Below you will find 15 crystals of two elements, together with their minimum direct gaps. These numbers were calculated using CP2K 2026.2 and rev-vdW-DF2. A separate method, PBEsol, was used to relax the crystal structures before these calculations were run. The mean atomic mass is included for comparison. It follows from the formula rather than from the calculations.

| crystal | structure | mean atomic mass (u) | minimum direct gap (eV) |
|---|---|---|---|
| SiO2 | P4_12_12 | 20 | 6.153 |
| HfO2 | P4_2/nmc | 70 | 4.812 |
| Si3N4 | P6_3/m | 20 | 4.545 |
| LuCl3 | P6_3/m | 70 | 3.772 |
| Ta2O5 | C2/m | 63 | 3.370 |
| GeS2 | I-42d | 46 | 2.571 |
| TiO2 | I4_1/amd | 27 | 2.451 |
| BaO | rock salt | 77 | 1.929 |
| Si9Ge | R3m | 33 | 1.465 |
| WO3 | P6/mmm | 58 | 1.410 |
| ZnSe | wurtzite | 72 | 1.252 |
| ZrS2 | Pca2_1 | 52 | 1.118 |
| Ga2Se3 | Cc | 75 | 0.977 |
| SiGe3 | P6_3mc | 61 | 0.207 |
| FeSi | P2_13 | 42 | 0.188 |

For these crystals, the minimum direct gap and the mean atomic mass do not appear to be related in any clear way.